# Crystals of three elements and their effective electron mass, band gap and effective hole mass

Calculations with GPAW at the r2SCAN level furnish the effective electron mass, band gap and effective hole mass of the 8 crystals of three elements collected in the following table. All structures had been relaxed beforehand at the PBE+D3(BJ) level.

```
crystal  structure  electron mass (mₑ)  band gap (eV)  hole mass (mₑ)
MoTeSe      P6_3mc               0.498            0.7            1.01
MoSeS       P6_3mc               0.547            0.8            0.76
WSeS        P6_3mc               0.474            0.9            0.67
WSeS           R3m               0.491            0.9            0.67
In4SeS3       P3m1               0.152            1.1            0.29
GaInS2       P-6m2               0.187            1.5            0.41
LiGaBr4       Cmmm               0.306            1.5            1.10
BiBrO       P4/nmm               0.379            2.5            0.97
```

- In most cases, the crystal with the larger effective electron mass of a given pair is the one with the smaller band gap.
- Compare BiBrO with In4SeS3. With 0.379 mₑ against 0.152 mₑ, BiBrO has a larger effective electron mass, yet its band gap of 2.5 eV is larger than the 1.1 eV of In4SeS3.
- Of the crystals in the table, BiBrO has the largest band gap, at 2.5 eV, and MoTeSe the smallest, at 0.7 eV.